Calculated band gaps for crystals that contain caesium

What you see in the table are the band gaps of 16 crystals that contain caesium, calculated with LDA using VASP 6.6.1. The geometry of each crystal comes from an earlier relaxation with PBE. Keep in mind that the mean atomic mass comes from the formula, not from the calculations.

| crystal | structure | mean atomic mass (u) | band gap (eV) |
|---|---|---|---|
| CsAlH4 | I-4m2 | 27 | 4.027 |
| CsAlBr4 | Pnma | 80 | 3.891 |
| Cs2Mn3SeN2 | P6/mmm | 67 | 0.000 |
| CsMn2P2 | I4/mmm | 61 | 0.000 |
| CsPb2Br5 | I4/mcm | 118 | 2.893 |
| Cs2Cd3SeN2 | P6/mmm | 89 | 0.000 |
| CsPbBr3 | I4/mcm | 116 | 1.744 |
| Cs2Zn3SeN2 | P6/mmm | 71 | 0.280 |
| CsTe2O6 | R-3m | 54 | 0.345 |
| CsNaNbSe2 | P3m1 | 81 | 0.000 |
| CsGaS2 | C2/c | 67 | 2.695 |
| Cs2InAuI6 | P4/mmm | 134 | 0.000 |
| CsPbBr3 | Amm2 | 116 | 1.735 |
| CsS2O6 | R-3m | 33 | 0.725 |
| Cs2Mg3SeN2 | P6/mmm | 56 | 0.182 |
| Cs3RbF4 | Cmmm | 70 | 4.868 |

Take CsAlBr4 and CsNaNbSe2, with mean atomic mass values of 80 u and 81 u. Those are nearly the same, but the band gap comes out as 3.891 eV for CsAlBr4 and 0.000 eV for CsNaNbSe2. Knowing the mean atomic mass of a crystal here doesn't let you guess its band gap. There is no clear pattern between them. A quick split helps here: the 5 crystals that contain selenium come to 0.092 eV in mean band gap, the others to 2.084 eV. One thing to remember about LDA is that its band gaps are usually smaller than measured ones.